For 7 crystals that contain scandium, the band gaps listed here come from calculations with LDA, carried out in SIESTA. The geometry of each crystal came from an earlier relaxation with r2SCAN, a method other than the one used for the values here. The mean atomic mass does not come from the calculations at all but simply from the composition in the formula.

```json
[
  {"crystal": "Sc5NiAg4", "structure": "P4/mmm", "mean atomic mass (u)": 71, "band gap (eV)": 0.000},
  {"crystal": "ScNiSb", "structure": "half-Heusler", "mean atomic mass (u)": 75, "band gap (eV)": 0.313},
  {"crystal": "Sc2Ga", "structure": "P6_3/mmc", "mean atomic mass (u)": 53, "band gap (eV)": 0.000},
  {"crystal": "Sc3S2", "structure": "R-3m", "mean atomic mass (u)": 40, "band gap (eV)": 0.000},
  {"crystal": "Sc2InN3", "structure": "Immm", "mean atomic mass (u)": 41, "band gap (eV)": 1.029},
  {"crystal": "YSc6GaN8", "structure": "P-1", "mean atomic mass (u)": 34, "band gap (eV)": 0.211},
  {"crystal": "YSc3In4N8", "structure": "P3m1", "mean atomic mass (u)": 50, "band gap (eV)": 1.112}
]
```

Averaged over the 3 crystals that contain nitrogen, the band gap comes to 0.784 eV. The remaining crystals average 0.078 eV. Knowing the mean atomic mass of a crystal here says little about its band gap, as the two do not follow each other in any clear way.